Distance to the site's neighbours and substitution energy in tin-doped crystals from calculations

The table below gives the distance to the site's neighbours and substitution energy for 7 tin-doped crystals. All numbers come from MACE-MPA-0 calculations run in MACE.

| crystal | crystal structure | defect | mean distance to neighbours (Å) | substitution energy (eV) |
|---|---|---|---|---|
| WSi2 | I4/mmm | Sn-doped, cell of 27 atoms | 2.6968 | 2.5 |
| Al4Ga4As3P5 | Cm | Sn-doped, cell of 32 atoms | 2.5937 | 1.8 |
| YScGaN3 | P3m1 | Sn-doped, cell of 24 atoms | 2.2447 | 1.1 |
| LiGa2Pt | Heusler | Sn-doped, cell of 32 atoms | 2.7717 | 0.7 |
| InCuTe2 | I-42d | Sn-doped, cell of 32 atoms | 2.9267 | 0.7 |
| Al2InSb3 | Cm | Sn-doped, cell of 24 atoms | 2.8676 | 0.6 |
| Bi2Sb2Te5Se | – | Sn-doped, sheet, cell of 20 atoms | 3.0815 | −0.2 |

The table spans values of the substitution energy from −0.2 eV to 2.5 eV. The top value is found for Sn-doped WSi2. The bottom value is found for Sn-doped Bi2Sb2Te5Se. When the distance to the site's neighbours is larger, the substitution energy is usually lower. Comparing Sn-doped WSi2 and Sn-doped YScGaN3 shows an exception. The distance to the site's neighbours is larger for Sn-doped WSi2 (2.6968 Å) than for Sn-doped YScGaN3 (2.2447 Å). The substitution energy, however, is higher for Sn-doped WSi2 (2.5 eV) than for Sn-doped YScGaN3 (1.1 eV).